### Calculated Fermi velocity, density and volume per atom of crystals that contain indium

For 8 crystals that contain indium, the table gives the Fermi velocity, density and volume per atom as obtained from rev-vdW-DF2 calculations carried out with VASP 6.6.1.

```
crystal	structure	mean Fermi velocity (×10⁵ m/s)	density (g/cm³)	volume per atom (Å³)
InAu2Pd	Pmmm	6.36	14.555	17.55
InCuAu2	Pmmm	11.27	13.863	17.14
InAg2Au	P4/mmm	11.82	11.907	18.39
InRh	CsCl type	3.79	10.875	16.62
In2CuAg	P4mm	9.86	8.341	19.96
InNiSb	half-Heusler	7.41	8.007	20.41
GaInPI	P4mm	6.49	5.241	27.12
InSbAsP	R3m	4.42	4.689	30.32
```

The volume per atom ranges from 16.62 Å³ for InRh to 30.32 Å³ for InSbAsP. If the crystals are compared in pairs, the one with the larger volume per atom mostly has the lower density. InAu2Pd and InRh go against this trend. InAu2Pd has the larger volume per atom of the two (17.55 Å³ against 16.62 Å³), yet its density, 14.555 g/cm³, is higher than that of InRh, 10.875 g/cm³. We find InAu2Pd to be denser than InRh even though each of its atoms occupies more room. Its atoms are heavier on average (153.8 u against 108.9 u), and since density is the mean atomic mass over the volume per atom, this is enough to explain the result.